### Calculated substitution energy and maximum atomic spin moment for point defects in crystals that contain sulfur

The following substitution energy and maximum atomic spin moment of 7 point defects in crystals that contain sulfur were calculated with the unnamed plane-wave code at the PBEsol level.

```json
[
  {"crystal": "Ga2TeS2", "crystal structure": "I4_1md", "defect": "Bi-doped, cell of 40 atoms", "substitution energy (eV)": 1.19, "max. spin moment of an atom (μB)": 0.33},
  {"crystal": "Ga2SeS2", "crystal structure": "I4_1md", "defect": "Sn-doped, cell of 30 atoms", "substitution energy (eV)": 1.61, "max. spin moment of an atom (μB)": 0.21},
  {"crystal": "SbS2", "crystal structure": "–", "defect": "Bi-doped, sheet, cell of 30 atoms", "substitution energy (eV)": 1.61, "max. spin moment of an atom (μB)": 0.18},
  {"crystal": "BaAl2Se2S2", "crystal structure": "Cccm", "defect": "P-doped, cell of 28 atoms", "substitution energy (eV)": 2.95, "max. spin moment of an atom (μB)": 0.39},
  {"crystal": "Mg7ZnS8", "crystal structure": "Cmmm", "defect": "Ag-doped, cell of 48 atoms", "substitution energy (eV)": 3.78, "max. spin moment of an atom (μB)": 0.21},
  {"crystal": "Cu2SiS3", "crystal structure": "Cc", "defect": "Fe-doped, cell of 36 atoms", "substitution energy (eV)": 0.92, "max. spin moment of an atom (μB)": 2.93},
  {"crystal": "SrS", "crystal structure": "rock salt", "defect": "N-doped, cell of 54 atoms", "substitution energy (eV)": 4.97, "max. spin moment of an atom (μB)": 0.77}
]
```

The substitution energy ranges from 0.92 eV for Fe-doped Cu2SiS3 to 4.97 eV for N-doped SrS. In this set, substitution energies and maximum atomic spin moments vary without any clear connection.

The defects are neutral, and their energies are for atoms exchanged with the pure elements.